The table covers 14 crystals that contain tantalum. Their formation energy and minimum optical phonon frequency were obtained from calculations with PBEsol in VASP.

| crystal | structure | formation energy (eV/atom) | min. optical phonon at Γ (cm⁻¹) |
|---|---|---|---|
| Ca3Ta2O8 | R-3m | -2.996 | -88.35 |
| TaVB4 | Pmma | -0.727 | 128.47 |
| Ta7Ir | Pm-3 | -0.224 | 101.46 |
| YTaO4 | Cmmm | -3.228 | -97.69 |
| NaTaSe3 | R3c | -0.698 | 30.08 |
| TaRuWMo | F-43m | -0.090 | 122.52 |
| Ta2As3P | Cm | -0.565 | 125.91 |
| Na2TaNbO6 | R-3 | -2.664 | -100.24 |
| Ta2Ni | antifluorite | 0.350 | 159.89 |
| TaWN2 | Pmm2 | -0.829 | 142.10 |
| TiTaS4 | Cmmm | -1.104 | 48.76 |
| Ta2SO4 | C2/m | -2.233 | -316.44 |
| TaSbO5 | Amm2 | -2.106 | -29.95 |
| TaIrWMo | F-43m | -0.085 | 87.49 |

The minimum optical phonon frequency ranges from -316.44 cm⁻¹ for Ta2SO4 to 159.89 cm⁻¹ for Ta2Ni. The formation energy follows the minimum optical phonon frequency in most cases: a higher minimum optical phonon frequency, a higher formation energy. TaWN2 has a higher minimum optical phonon frequency than TaIrWMo, 142.10 cm⁻¹ against 87.49 cm⁻¹, but a lower formation energy, -0.829 eV/atom against -0.085 eV/atom. This runs against the trend. Crystals that contain oxygen, 5 in total, average -126.53 cm⁻¹ in minimum optical phonon frequency. The remaining crystals average 105.19 cm⁻¹. In the phonon table, a negative frequency stands for an imaginary one, which means that the structure is not stable in this form.